Table of calculated density, volume per atom and formation energy for crystals that contain oxygen

Calculations with MACE-MPA-0 in MACE were carried out for 8 crystals that contain oxygen. The table gives the resulting density, volume per atom and formation energy. The mean atomic mass requires no calculation of the crystal, as it is fixed by the chemical formula.

```
crystal     structure  density (g/cm³)  volume per atom (Å³)  mean atomic mass (u)  formation energy (eV/atom)
MgZnSiGeO6         R3            4.920                  9.67                  28.6                       −2.28
CdCu2O3          P3m1            6.020                 13.22                  47.9                       −0.70
Ti3GeO8          Pmmm            4.556                 10.45                  28.7                       −2.83
HfPbO3           Amm2            9.851                 14.62                  86.7                       −2.73
Mg2Zn3CdO6       P31m            4.837                 12.96                  37.8                       −1.89
HfCd2SnO6        I4/m            7.960                 12.89                  61.8                       −2.04
NdAlO3           R-3c            6.700                 10.87                  43.8                       −3.41
Ba2PbO4        I4/mmm            7.022                 18.44                  78.0                       −2.12
```

In general, the mean atomic mass is higher where the volume per atom is larger, with some exceptions. Not every pair follows the trend, however. CdCu2O3 has a larger volume per atom than HfCd2SnO6, with 13.22 Å³ compared with 12.89 Å³, but its mean atomic mass of 47.9 u is lower than the 61.8 u of HfCd2SnO6. The volume per atom ranges from 9.67 Å³ for MgZnSiGeO6 to 18.44 Å³ for Ba2PbO4.